The table lists the density of states near the Fermi level, mean nearest-neighbour distance and Fermi velocity of 11 crystals of two elements, all calculated with revTPSS in VASP.

```
crystal             DOS within 0.2 eV of the Fermi level (states/eV per atom)  mean nearest-neighbour distance (Å)  mean Fermi velocity (×10⁵ m/s)
TbO (rock salt)                                                           1.6                                 2.41                           1.827
WMo (Cmmm)                                                                0.5                                 2.73                           7.784
ScAl2 (P6/mmm)                                                            0.4                                 2.72                           5.486
AlSb (rock salt)                                                          0.6                                 2.85                           8.952
NbSi2 (I4/mmm)                                                            0.3                                 2.67                           6.879
CaGe2 (I4/mmm)                                                            0.4                                 2.84                           8.680
LiAl3 (Cu3Au type)                                                        0.3                                 2.83                          11.539
WAs (I4_1md)                                                              0.6                                 2.55                           4.179
Cu3Pt (I4/mmm)                                                            0.3                                 2.58                           7.379
NbN (wurtzite)                                                            0.3                                 1.99                           2.915
Al3Rh (Cu3Au type)                                                        0.3                                 2.72                           6.127
```

Of the crystals in the table, AlSb had the largest mean nearest-neighbour distance, at 2.85 Å, and NbN the smallest, at 1.99 Å. In most cases, a higher Fermi velocity went with a larger mean nearest-neighbour distance. One counterexample was Cu3Pt, whose Fermi velocity of 7.379 ×10⁵ m/s was higher than that of ScAl2, at 5.486 ×10⁵ m/s. Its mean nearest-neighbour distance, 2.58 Å, was nevertheless smaller than the 2.72 Å found for ScAl2.